# Calculated density, lattice parameter a, band gap and density of states near the Fermi level for crystals with the zinc-blende structure

The table below lists the density, lattice parameter a, band gap and density of states near the Fermi level of 7 crystals with the zinc-blende structure, all calculated with rev-vdW-DF2 in CP2K.

```json
[
  {"crystal": "GeSn", "density (g/cm³)": 5.2, "a (Å)": 6.237, "band gap (eV)": 0.000, "DOS within 0.2 eV of the Fermi level (states/eV per atom)": 0.06},
  {"crystal": "NbGe", "density (g/cm³)": 5.4, "a (Å)": 5.865, "band gap (eV)": 0.000, "DOS within 0.2 eV of the Fermi level (states/eV per atom)": 1.14},
  {"crystal": "TaGe", "density (g/cm³)": 8.4, "a (Å)": 5.843, "band gap (eV)": 0.000, "DOS within 0.2 eV of the Fermi level (states/eV per atom)": 0.82},
  {"crystal": "NbC", "density (g/cm³)": 6.1, "a (Å)": 4.844, "band gap (eV)": 0.000, "DOS within 0.2 eV of the Fermi level (states/eV per atom)": 0.51},
  {"crystal": "TaC", "density (g/cm³)": 11.5, "a (Å)": 4.807, "band gap (eV)": 0.000, "DOS within 0.2 eV of the Fermi level (states/eV per atom)": 0.35},
  {"crystal": "MoC", "density (g/cm³)": 6.9, "a (Å)": 4.691, "band gap (eV)": 0.000, "DOS within 0.2 eV of the Fermi level (states/eV per atom)": 0.64},
  {"crystal": "WC", "density (g/cm³)": 12.7, "a (Å)": 4.683, "band gap (eV)": 0.000, "DOS within 0.2 eV of the Fermi level (states/eV per atom)": 0.50}
]
```

At the upper end of the density range is WC, with 12.7 g/cm³. At the lower end is GeSn, with 5.2 g/cm³. The density mostly runs against the lattice parameter a: when the lattice parameter a is larger, the density is usually lower.

The trend does not hold for TaGe and NbC. TaGe has a larger lattice parameter a than NbC (5.843 Å and 4.844 Å). Its density of 8.4 g/cm³ is still higher than the 6.1 g/cm³ of NbC. Although MoC and WC match closely in lattice parameter a, at 4.691 Å and 4.683 Å, they differ clearly in density, at 6.9 g/cm³ and 12.7 g/cm³. The mean density is 6.3 g/cm³ for the 3 crystals that contain germanium and 9.3 g/cm³ for all the others.